### Table of density of states near the Fermi level and density for crystals that contain silicon

This table gives 11 crystals that contain silicon with their density of states near the Fermi level and density, calculated in GPAW 26.7.0 with PBEsol. The mean atomic mass is fixed by the formula and is not a result of the runs.

```
crystal           mean atomic mass (u)  DOS within 0.2 eV of the Fermi level (states/eV per atom)  density (g/cm³)
WSi (Cmmm)                         106                                                       0.58            12.34
PdPt3Si4 (Amm2)                    100                                                       0.14            11.66
TiNbSi2Ge2 (C2)                     57                                                       0.28             6.36
HfTaSi4 (F222)                      79                                                       0.22             8.69
Mo3Si (Pm-3n)                       79                                                       0.49             9.13
NiWSi4 (F222)                       59                                                       0.69             7.51
Cd7Si (P4/mmm)                     102                                                       0.35             8.35
Si7C (R3)                           26                                                       0.14             2.77
TiVSiGe (Pmm2)                      50                                                       0.60             5.78
CoNiRuSi6 (Imm2)                    43                                                       0.35             5.31
WSi2 (P6/mmm)                       80                                                       0.42             9.65
```

Density is highest for WSi (12.34 g/cm³) and lowest for Si7C (2.77 g/cm³). Mean atomic mass tends to be higher where density is higher.

Compare Mo3Si and Cd7Si. Mo3Si has a higher density (9.13 g/cm³ vs 8.35 g/cm³), but its mean atomic mass is lower: 79 u vs 102 u. Cd7Si has the heavier atoms but is less dense than Mo3Si, because its atoms take up more room (20.252 Å³ per atom against 14.369 Å³). Crystals that contain tungsten (3 of them) average 9.83 g/cm³ in density. The others average 7.26 g/cm³.